# Maximum atomic spin moments of crystals that contain sulfur

Calculations with LDA, run in SIESTA, gave the maximum atomic spin moments of 11 crystals that contain sulfur, which are listed in the table. All structures used here had first been relaxed with rev-vdW-DF2. The mean atomic mass in the table was not a result of the calculations but followed from the formula of each crystal.

```
crystal    structure  mean atomic mass (u)  max. spin moment of an atom (μB)
FePS3           C2/m                  36.6                               3.1
FeCoP2S6          C2                  36.9                               3.0
CrPS4           C2/m                  35.2                               2.9
CrCoS2Br2       Pmm2                  55.8                               2.7
MnS2           Fd-3m                  39.7                               2.6
HfVS4          P-3m1                  59.6                               1.0
ReSnS4          P3m1                  72.2                               0.6
NbReMo2S8       P3m1                  60.6                               0.1
VMo3SeS7        P3m1                  53.5                               0.0
ReWS4          P-6m2                  83.0                               0.0
ReMoS4         P-6m2                  68.4                               0.0
```

On the whole, the mean atomic mass was lower where the maximum atomic spin moment was larger, although the tendency was not strict. Comparing ReSnS4 with VMo3SeS7 went against the tendency: the maximum atomic spin moment of ReSnS4 was larger (0.6 μB against 0.0 μB), yet its mean atomic mass was higher (72.2 u against 53.5 u). Splitting the table gave a mean maximum atomic spin moment of 3.0 μB for the 3 crystals that contain phosphorus and of 0.9 μB for the rest.